Calculated distance to the site's neighbours and substitution energy for point defects in crystals that contain tantalum

For 6 point defects in crystals that contain tantalum I have put together the distance to the site's neighbours and substitution energy below. None of these numbers are measured. They come from MACE-MPA-0 calculations run in MACE.

```
crystal	crystal structure	defect	mean distance to neighbours (Å)	substitution energy (eV)
Li2TaNbO6	R3	Mg-doped, cell of 40 atoms	2.117	-0.957
Ti3Ta3Al2C4	P3m1	Nb-doped, cell of 48 atoms	2.156	0.475
TiTaNbC3	P3m1	Mo-doped, cell of 24 atoms	2.225	1.306
ZrTiTaN3	P3m1	W-doped, cell of 24 atoms	2.231	1.525
TaAlB4	Pmmm	Ga-doped, cell of 24 atoms	2.524	1.892
TaNbCo6	Fm-3m	Mo-doped, cell of 32 atoms	2.547	0.837
```

- Mo-doped TaNbCo6 has the largest distance to the site's neighbours in the table, at 2.547 Å. The smallest distance to the site's neighbours belongs to Mg-doped Li2TaNbO6, at 2.117 Å.
- There is a tendency for a higher substitution energy to go with a larger distance to the site's neighbours. It is a tendency, not a strict rule.
- An example that does not fit is W-doped ZrTiTaN3, whose substitution energy of 1.525 eV is higher than the 0.837 eV of Mo-doped TaNbCo6, while its distance to the site's neighbours, at 2.231 Å, is smaller than the 2.547 Å of Mo-doped TaNbCo6.
- Averaged over the 3 crystals that contain titanium, the distance to the site's neighbours is 2.204 Å. For the remaining crystals the mean is 2.396 Å.

All defects here are neutral. Their energies are for atoms exchanged with the pure elements.